The table below covers 10 point defects in crystals that contain tellurium. Its columns give the change in volume per atom and distance to the site's neighbours. None of these values was measured. They come from MACE-MPA-0 calculations in MACE.

```json
[
  {"crystal": "ZnHg6Te6Se", "crystal structure": "R3m", "defect": "16.7% P", "change in volume (%)": -3.84, "mean distance to neighbours (Å)": 2.599},
  {"crystal": "InCdSbTe", "crystal structure": "R3m", "defect": "Si-doped, cell of 28 atoms", "change in volume (%)": -1.96, "mean distance to neighbours (Å)": 2.592},
  {"crystal": "PbTe", "crystal structure": "rock salt", "defect": "P-doped, cell of 32 atoms", "change in volume (%)": -1.12, "mean distance to neighbours (Å)": 3.052},
  {"crystal": "CdTe", "crystal structure": "wurtzite", "defect": "12.5% Ga", "change in volume (%)": -0.33, "mean distance to neighbours (Å)": 2.816},
  {"crystal": "Ga4Ag4TeSeS6", "crystal structure": "P1", "defect": "25% Mg", "change in volume (%)": 2.24, "mean distance to neighbours (Å)": 2.488},
  {"crystal": "TaTe4", "crystal structure": "P4/mcc", "defect": "Nb-doped, cell of 40 atoms", "change in volume (%)": -0.06, "mean distance to neighbours (Å)": 2.901},
  {"crystal": "CdCu2SiTe4", "crystal structure": "I-42m", "defect": "Sb-doped, cell of 32 atoms", "change in volume (%)": -0.17, "mean distance to neighbours (Å)": 2.644},
  {"crystal": "Zn6WTeN8", "crystal structure": "Pm", "defect": "12.5% C", "change in volume (%)": 0.89, "mean distance to neighbours (Å)": 2.039},
  {"crystal": "Zn6TeSeS4", "crystal structure": "P3m1", "defect": "Au-doped, cell of 36 atoms", "change in volume (%)": 0.88, "mean distance to neighbours (Å)": 2.620},
  {"crystal": "AgInTe2", "crystal structure": "R3m", "defect": "Mg-doped, cell of 28 atoms", "change in volume (%)": 1.21, "mean distance to neighbours (Å)": 2.823}
]
```

The change in volume per atom spans a range from -3.84 % for ZnHg6Te6Se with 16.7% P to 2.24 % for Ga4Ag4TeSeS6 with 25% Mg. There is no clear link between the distance to the site's neighbours and the change in volume per atom here. The distance to the site's neighbours of ZnHg6Te6Se with 16.7% P is 2.599 Å, that of Au-doped Zn6TeSeS4 is 2.620 Å. These are close. Yet the change in volume per atom is -3.84 % for ZnHg6Te6Se with 16.7% P and 0.88 % for Au-doped Zn6TeSeS4.